For 11 films with (11-20) faces, the table gives the density of states near the Fermi level and work function that RPBE calculations in GPAW 26.7.0 yield. A relaxation with PBE precedes these calculations and supplies the structures.

\begin{tabular}{lrrrr}
\hline
crystal & crystal structure & film & DOS within 0.2 eV of the Fermi level (states/eV per atom) & work function (eV) \\
\hline
AuSbTe2(11-20) & R3m & 6.2 Å & 0.5 & 4.6 \\
HfMoC(11-20) & P3m1 & 6.3 Å & 0.7 & 3.2 \\
VN(11-20) & WC type & 5.5 Å & 0.8 & 3.9 \\
Al2AsP(11-20) & R-3m & 9.1 Å & 0.3 & 4.5 \\
NiAuSn2(11-20) & P-3m1 & 10.4 Å & 0.6 & 4.4 \\
TaSiC2(11-20) & P6\_3mc & 6.4 Å & 0.2 & 3.8 \\
HfGa(11-20) & WC type & 7.8 Å & 0.8 & 3.1 \\
ScVC2(11-20) & R-3m & 6.1 Å & 0.2 & 3.2 \\
CoRh(11-20) & WC type & 4.0 Å & 1.3 & 4.3 \\
RuBiO3(11-20) & R3c & 11.6 Å & 0.6 & 4.6 \\
LiPt(11-20) & WC type & 8.3 Å & 0.5 & 3.7 \\
\hline
\end{tabular}

Crystals that contain carbon, 3 in this table, reach a mean work function of 3.4 eV, while the others average 4.1 eV. The data give no clear link between the density of states near the Fermi level and the work function.